# Transverse speed of sound, mean nearest-neighbour distance and elastic constant C13 of crystals of space group P-4m2

Each of the 15 crystals of space group P-4m2 in the table was calculated with r2SCAN using VASP 6.6.1, and the columns give their transverse speed of sound, mean nearest-neighbour distance and elastic constant C13.

```json
[
  {"crystal": "GaBAs2", "transverse speed of sound (km/s)": 3.7, "mean nearest-neighbour distance (Å)": 2.217, "C13 (GPa)": 59.00},
  {"crystal": "AlBAs2", "transverse speed of sound (km/s)": 4.0, "mean nearest-neighbour distance (Å)": 2.223, "C13 (GPa)": 61.58},
  {"crystal": "InBAs2", "transverse speed of sound (km/s)": 3.0, "mean nearest-neighbour distance (Å)": 2.284, "C13 (GPa)": 56.58},
  {"crystal": "Al3CuAs2S2", "transverse speed of sound (km/s)": 3.3, "mean nearest-neighbour distance (Å)": 2.357, "C13 (GPa)": 62.54},
  {"crystal": "Si7Ge", "transverse speed of sound (km/s)": 5.0, "mean nearest-neighbour distance (Å)": 2.362, "C13 (GPa)": 59.54},
  {"crystal": "In3CuP2Te2", "transverse speed of sound (km/s)": 2.3, "mean nearest-neighbour distance (Å)": 2.573, "C13 (GPa)": 45.86},
  {"crystal": "HgCdSe2", "transverse speed of sound (km/s)": 1.5, "mean nearest-neighbour distance (Å)": 2.664, "C13 (GPa)": 45.59},
  {"crystal": "GaAgTe2", "transverse speed of sound (km/s)": 1.7, "mean nearest-neighbour distance (Å)": 2.690, "C13 (GPa)": 39.09},
  {"crystal": "GaTlSb2", "transverse speed of sound (km/s)": 1.8, "mean nearest-neighbour distance (Å)": 2.736, "C13 (GPa)": 32.27},
  {"crystal": "AlTlSb2", "transverse speed of sound (km/s)": 2.0, "mean nearest-neighbour distance (Å)": 2.743, "C13 (GPa)": 33.30},
  {"crystal": "In4Sb3P", "transverse speed of sound (km/s)": 2.1, "mean nearest-neighbour distance (Å)": 2.748, "C13 (GPa)": 37.33},
  {"crystal": "Hg4Te3Se", "transverse speed of sound (km/s)": 1.3, "mean nearest-neighbour distance (Å)": 2.793, "C13 (GPa)": 37.44},
  {"crystal": "In3AuSb2Te2", "transverse speed of sound (km/s)": 1.7, "mean nearest-neighbour distance (Å)": 2.795, "C13 (GPa)": 37.57},
  {"crystal": "In2BiSb", "transverse speed of sound (km/s)": 1.7, "mean nearest-neighbour distance (Å)": 2.870, "C13 (GPa)": 31.36},
  {"crystal": "CsKCdSe2", "transverse speed of sound (km/s)": 1.4, "mean nearest-neighbour distance (Å)": 3.037, "C13 (GPa)": 19.03}
]
```

On the whole, the transverse speed of sound is lower where the mean nearest-neighbour distance is larger. An exception is found in In4Sb3P and HgCdSe2, where the crystal with the larger mean nearest-neighbour distance, In4Sb3P (2.748 Å against 2.664 Å), has the higher transverse speed of sound, 2.1 km/s against 1.5 km/s. One more exception involves Si7Ge and GaBAs2. If we compare the two, the mean nearest-neighbour distance of Si7Ge is larger, 2.362 Å against 2.217 Å. Its transverse speed of sound, however, is higher: 5.0 km/s for Si7Ge and 3.7 km/s for GaBAs2. Of the crystals listed, Si7Ge has the highest transverse speed of sound, 5.0 km/s, and Hg4Te3Se the lowest, 1.3 km/s.